**Bulk modulus, lattice parameter a and formation energy of crystals of space group Pm-3m that contain carbon**

This table covers 8 crystals of space group Pm-3m that contain carbon. It gives their bulk modulus, lattice parameter a and formation energy, calculated with PBEsol. The program was VASP.

```
crystal  bulk modulus (GPa)   a (Å)  formation energy (eV/atom)
Nb4CN3               332.39  4.3957                      -1.072
Ta4CN3               356.15  4.3957                      -0.974
TiTa3C4              328.99  4.4119                      -0.778
HfTa3C4              324.28  4.4769                      -0.778
ZrTa3C4              317.47  4.4927                      -0.743
TiNb3C4              310.25  4.4148                      -0.737
Nb3WC4               338.36  4.4195                      -0.433
In4C3N               148.93  4.7378                       1.132
```

As a rule, the lattice parameter a is larger where the formation energy is higher. The rule is not strict. An exception: TiNb3C4 has a higher formation energy than HfTa3C4 (-0.737 eV/atom against -0.778 eV/atom). Its lattice parameter a is smaller all the same (4.4148 Å against 4.4769 Å). Nb3WC4 is also an exception. Its formation energy is higher than that of ZrTa3C4, -0.433 eV/atom against -0.743 eV/atom. Yet its lattice parameter a is smaller: 4.4195 Å against 4.4927 Å. The lattice parameter a is not monotonic in TiTa3C4 4.4119 Å, ZrTa3C4 4.4927 Å, HfTa3C4 4.4769 Å, although only one element changes down the group.